For 15 crystals of space group Cm, effective hole mass and volume per atom were computed at the r2SCAN level with the unnamed code, as listed below.

| crystal | hole mass (mₑ) | volume per atom (Å³) |
|---|---|---|
| ScAl6InN8 | 2.18 | 11.5 |
| Al6As5P | 0.28 | 22.5 |
| AlGa2InSbAs3 | 0.12 | 25.6 |
| Al6GaP7 | 0.34 | 20.5 |
| AlB2SbAsP | 0.27 | 17.5 |
| Cd3HgTe2SeS | 0.17 | 31.1 |
| AlIn3O6 | 1.49 | 12.1 |
| Zn2CdTe2Se | 0.24 | 28.5 |
| Ti4SN4O | 3.26 | 16.7 |
| Y3Ga2InN6 | 0.66 | 12.7 |
| Si7Ge2Sn | 0.20 | 21.9 |
| InBN2 | 0.41 | 10.2 |
| Al2GaBSb2As2 | 0.15 | 23.1 |
| MgCd4Te4S | 0.29 | 32.7 |
| AlGa4InAs6 | 0.14 | 23.7 |

The effective hole mass is largest for Ti4SN4O at 3.26 mₑ and smallest for AlGa2InSbAs3 at 0.12 mₑ. A larger effective hole mass tends to go with a smaller volume per atom in this set. Counterexample: MgCd4Te4S, effective hole mass 0.29 mₑ, volume per atom 32.7 Å³, against Al2GaBSb2As2, effective hole mass 0.15 mₑ, volume per atom 23.1 Å³. The effective hole mass is larger for MgCd4Te4S, the volume per atom larger. The 4 crystals that contain nitrogen have a mean effective hole mass of 1.63 mₑ, the others one of 0.34 mₑ.